VASP was used to compute the density and mean nearest-neighbour distance of 9 crystals of space group Cm that contain antimony with PBE. The table collects the results. One column needs no calculation. The mean atomic mass comes straight from the formula.

| crystal | density (g/cm³) | mean nearest-neighbour distance (Å) | mean atomic mass (u) |
|---|---|---|---|
| VGaSb4S10 | 3.8 | 2.3648 | 58.0 |
| Al8In2Sb5P5 | 3.8 | 2.4890 | 60.5 |
| AlInSbN | 5.6 | 2.0315 | 69.4 |
| Ga3SbAs2 | 5.2 | 2.5199 | 80.1 |
| AlGa2In2SbAs4 | 5.0 | 2.5435 | 81.8 |
| Ge2Sb2Se5 | 5.3 | 2.6592 | 87.1 |
| Ga3In3Sb4P2 | 5.1 | 2.5794 | 91.9 |
| AlGaInSb3 | 5.0 | 2.7220 | 96.1 |
| In4BSb5 | 5.6 | 2.6463 | 107.9 |

The mean nearest-neighbour distance ranges from 2.0315 Å for AlInSbN up to 2.7220 Å for AlGaInSb3. In most cases, the crystal with the higher mean atomic mass also has the larger mean nearest-neighbour distance. AlInSbN and VGaSb4S10 go against the trend. The mean atomic mass is 69.4 u for AlInSbN and 58.0 u for VGaSb4S10. But the mean nearest-neighbour distance is 2.0315 Å for AlInSbN and 2.3648 Å for VGaSb4S10, so it is smaller for AlInSbN.